### Table of longitudinal speed of sound and Debye temperature for crystals of space group P4/mmm

For 11 crystals of space group P4/mmm, the longitudinal speed of sound and Debye temperature were calculated with CHGNet 0.3.0, using the chgnet package, and are summarised in the table.

| crystal | longitudinal speed of sound (km/s) | elastic Debye temperature (K) |
|---|---|---|
| Hf2CN | 5.4 | 351.1 |
| CaCuO2 | 5.9 | 455.0 |
| WMoO6 | 7.7 | 567.6 |
| NiSi | 5.9 | 381.5 |
| CuAu | 3.3 | 145.3 |
| CsGaTc2O6 | 6.3 | 457.3 |
| MgCdO2 | 6.0 | 421.6 |
| KNaH2 | 4.2 | 277.9 |
| CaCoCO2 | 6.9 | 507.0 |
| Ba2TaFeO6 | 5.4 | 414.7 |
| BaHfSO2 | 4.9 | 328.4 |

Crystals with a higher longitudinal speed of sound tend to have a higher Debye temperature as well, though not without exceptions. The tendency does not hold for NiSi compared with Ba2TaFeO6. With longitudinal speed of sound values of 5.9 km/s and 5.4 km/s, their Debye temperatures are 381.5 K and 414.7 K, so the Debye temperature of NiSi is lower.

At the ends of the range of the Debye temperature stand WMoO6 (567.6 K) and CuAu (145.3 K). The 7 crystals that contain oxygen have a mean Debye temperature of 450.2 K, the others one of 288.9 K.